Results table: maximum zone-centre phonon frequency without LO shift and volume per atom of crystals that contain zirconium

For 10 crystals that contain zirconium, the maximum zone-centre phonon frequency without LO shift and volume per atom were calculated in VASP 6.6.1 at the PBEsol level and are listed below.

```
crystal      structure  max. phonon at Γ, no LO shift (cm⁻¹)  volume per atom (Å³)
BaY2Zr           P-6m2                                167.63                31.851
ZrHfSe4          I-4m2                                205.22                25.301
Zr2CuPt         P4/mmm                                224.97                17.479
Zr4CoIr3Sb4      P-43m                                245.06                20.165
SrZrTeO2        P4/mmm                                327.08                20.849
Zr2HfC        P6_3/mmc                                558.03                17.893
Zr2HfCN2        I4/mmm                                568.56                11.956
CaZrO3            P4mm                                594.82                14.030
ZrHf3CN           Amm2                                628.84                15.652
KCaZrNbO6        F-43m                                886.73                13.240
```

Volume per atom and maximum zone-centre phonon frequency without LO shift tend to move in opposite directions here, with some exceptions. One exception: SrZrTeO2 has the larger volume per atom (20.849 Å³ against 17.479 Å³ for Zr2CuPt), yet its maximum zone-centre phonon frequency without LO shift (327.08 cm⁻¹) is higher than that of Zr2CuPt (224.97 cm⁻¹). Likewise, ZrHf3CN shows a larger volume per atom than Zr2HfCN2 (15.652 Å³ vs. 11.956 Å³), while its maximum zone-centre phonon frequency without LO shift is higher (628.84 cm⁻¹ vs. 568.56 cm⁻¹). Volume per atom ranges from 11.956 Å³ for Zr2HfCN2 up to 31.851 Å³ for BaY2Zr. For the 3 entries that contain carbon, the mean volume per atom comes to 15.167 Å³. For the rest it is 20.416 Å³.

Whether every crystal listed here can actually be made is not something these calculations establish. Some of them exist only on paper.